Point defects in crystals that contain indium: calculated maximum shift of a host atom, defect formation energy and outward shift of the neighbours

Below are calculated values of the maximum shift of a host atom, defect formation energy and outward shift of the neighbours for 7 point defects in crystals that contain indium. The method is PET-OMat-S, and the program is UPET.

\begin{tabular}{lrrrrr}
\hline
crystal & crystal structure & defect & max. shift of a host atom (Å) & defect formation energy (eV) & mean outward shift of neighbours (Å) \\
\hline
InSb & I-4m2 & In vacancy, cell of 31 atoms & 0.18 & 0.7 & 0.0 \\
InAlN2 & P3m1 & Al vacancy, cell of 35 atoms & 0.42 & 8.2 & 0.4 \\
GaIn2N3 & P3m1 & In vacancy (site 3 of 4), cell of 35 atoms & 0.18 & 5.9 & 0.2 \\
AlIn2SbAs2 & P3m1 & Sb vacancy, cell of 23 atoms & 0.58 & 1.4 & -0.2 \\
YScInN3 & Imm2 & Sc-on-Y antisite, cell of 30 atoms & 0.08 & -0.2 & -0.1 \\
GaInN2 & P3m1 & Ga-on-In antisite, cell of 36 atoms & 0.16 & -1.2 & -0.2 \\
In3SbAs2 & P3m1 & As-on-Sb antisite, cell of 24 atoms & 0.15 & -0.3 & -0.1 \\
\hline
\end{tabular}

The maximum shift of a host atom of the Sb vacancy in AlIn2SbAs2 is 0.58 Å, the largest in the table. The maximum shift of a host atom of the Sc-on-Y antisite in YScInN3 is 0.08 Å, the smallest. The maximum shift of a host atom and the defect formation energy tend to rise together. Where the maximum shift of a host atom is larger, the defect formation energy is mostly higher too. The Ga-on-In antisite in GaInN2 does not fit the pattern when set beside the Sc-on-Y antisite in YScInN3. Its maximum shift of a host atom is larger (0.16 Å against 0.08 Å). Its defect formation energy is lower (−1.2 eV against −0.2 eV). All defects here carry no charge. The energies refer to exchange of atoms with the pure elements.